## Band gaps of crystals of space group P31m

Using PBE+D3(BJ) as implemented in GPAW, we computed the band gaps of 12 crystals of space group P31m, and the table shows them side by side. The mean atomic mass column is read off the formula, not computed in the runs.

| crystal | mean atomic mass (u) | band gap (eV) |
|---|---|---|
| Si6GeC5 | 25.10 | 1.505 |
| Al4TeSe2S | 53.19 | 1.074 |
| Ga9In3TeSe2S9 | 64.42 | 1.030 |
| Ga6In6TeSe5S6 | 75.92 | 0.502 |
| In6SbAs2P3 | 87.79 | 0.000 |
| Ga3In9TeSe9S2 | 89.38 | 0.369 |
| GaIn3TeSe2S | 91.47 | 0.394 |
| Hf3TeSe2S3 | 101.91 | 0.241 |
| Hf3Te2SeS3 | 107.31 | 0.000 |
| Cd2AsPTe6 | 109.63 | 0.000 |
| Pt3Se5S | 112.46 | 0.000 |
| PtPb2 | 203.16 | 0.000 |

Where the band gap is larger, the mean atomic mass is usually lower. Hf3TeSe2S3 and In6SbAs2P3 do not fit the pattern. The band gap of Hf3TeSe2S3, 0.241 eV, is larger than that of In6SbAs2P3, 0.000 eV, but its mean atomic mass is higher: 101.91 u versus 87.79 u.